For 13 crystals of three elements, the density, formation energy and volume per atom were computed with PBE+D3(BJ) in GPAW 26.7.0, and the results appear in the table. The column of mean atomic masses derived from the formulas, not from the calculations.

```
crystal	structure	density (g/cm³)	formation energy (eV/atom)	volume per atom (Å³)	mean atomic mass (u)
In3AsP2	P3m1	5.052	-0.20	26.368	80
ReTeSe	P-3m1	10.271	0.06	21.167	131
BiSbTe4	Pmn2_1	7.418	-0.05	31.381	140
AlB5Sb6	P-62m	4.941	0.86	22.731	68
Si2CO2	I-4m2	3.074	-1.53	10.824	20
GeSnS4	P2/m	4.236	-0.44	20.882	53
ZrHf3Se8	P2/m	7.178	-1.34	24.262	105
ScVTe4	P-6m2	6.462	-0.52	25.969	101
YCuS2	Pnma	4.579	-1.45	19.633	54
Ga2Te2S	R3m	5.993	-0.31	23.648	85
PtSnTe4	P-3m1	8.481	-0.27	26.894	137
ZrSnS4	P3m1	4.206	-1.12	22.254	56
InB5N6	R32	3.510	-0.69	9.972	21
```

The volume per atom and the mean atomic mass tended to go up together in this table. Not every pair followed this tendency. In3AsP2 had the larger volume per atom (26.368 Å³ against 21.167 Å³ for ReTeSe), yet its mean atomic mass was lower: 80 u against 131 u.